Table of density and lattice parameter a, crystals of space group Pmm2 that contain sulfur

The table lists the density and lattice parameter a of 10 crystals of space group Pmm2 that contain sulfur. All values were calculated with SevenNet-0 in SevenNet 0.13.0.

| crystal | density (g/cm³) | a (Å) |
|---|---|---|
| CaS3 | 2.6 | 4.379 |
| MgZn2S3 | 3.3 | 3.906 |
| MgZn3S4 | 3.5 | 3.893 |
| Mg3Cd3SeS5 | 4.5 | 3.823 |
| Ge8Te3Se3S2 | 5.2 | 4.083 |
| Ta2S5 | 5.5 | 4.629 |
| Zn3Cd3SeS5 | 5.5 | 3.749 |
| Sn8Te3Se3S2 | 5.7 | 4.329 |
| Cd8Te3Se3S2 | 6.1 | 3.909 |
| PdPtTeS | 8.3 | 3.823 |

The density is highest for PdPtTeS and lowest for CaS3. The two values are 8.3 g/cm³ and 2.6 g/cm³. Sorting by lattice parameter a does not sort the density in any clear way. Mean density: 6.3 g/cm³ for the 4 crystals that contain tellurium, 4.2 g/cm³ for the others.